All 11 films with (11-20) faces in the table were run with LDA in CP2K 2026.2, and the columns give electron affinity, ionisation energy and minimum direct gap. All calculations start from structures already relaxed with PBEsol.

```
crystal            crystal structure   film  electron affinity (eV)  ionisation energy (eV)  minimum direct gap (eV)
YScO3(11-20)                     R3c  5.5 Å                   2.978                    6.32                    3.337
Ga2AsN(11-20)                   P3m1  9.0 Å                   4.614                    4.81                    0.197
Ga3AlN4(11-20)                  P3m1  6.3 Å                   4.180                    6.21                    2.033
Si7C(11-20)                      R3m  3.7 Å                   4.601                    5.28                    0.771
Zn5Te3S2(11-20)                  R3m  4.1 Å                   3.058                    5.74                    2.683
Si2Ge5C(11-20)                  P3m1  3.8 Å                   4.383                    5.00                    0.644
YAlN2(11-20)                    R-3m  4.8 Å                   3.191                    3.52                    0.417
GaInAsN(11-20)                  P3m1  5.6 Å                   4.914                    5.31                    0.716
GeSn2Te2Se(11-20)               P3m1  6.4 Å                   4.415                    4.75                    0.549
Y2ScAlO6(11-20)                  R-3  8.2 Å                   2.842                    6.42                    3.621
MgGeN2(11-20)                    R3m  6.4 Å                   4.354                    5.32                    0.966
```

- There is a tendency for ionisation energy and minimum direct gap to rise together: where the ionisation energy is higher, the minimum direct gap is usually larger too.
- Compare Ga2AsN(11-20) with YAlN2(11-20): Ga2AsN(11-20) has the higher ionisation energy, 4.81 eV against 3.52 eV, while its minimum direct gap of 0.197 eV is smaller than the 0.417 eV of YAlN2(11-20).
- Y2ScAlO6(11-20) has the largest minimum direct gap here (3.621 eV), and Ga2AsN(11-20) the smallest (0.197 eV).
- Splitting the table, the 3 crystals that contain yttrium average 2.458 eV in minimum direct gap, and the others 1.070 eV.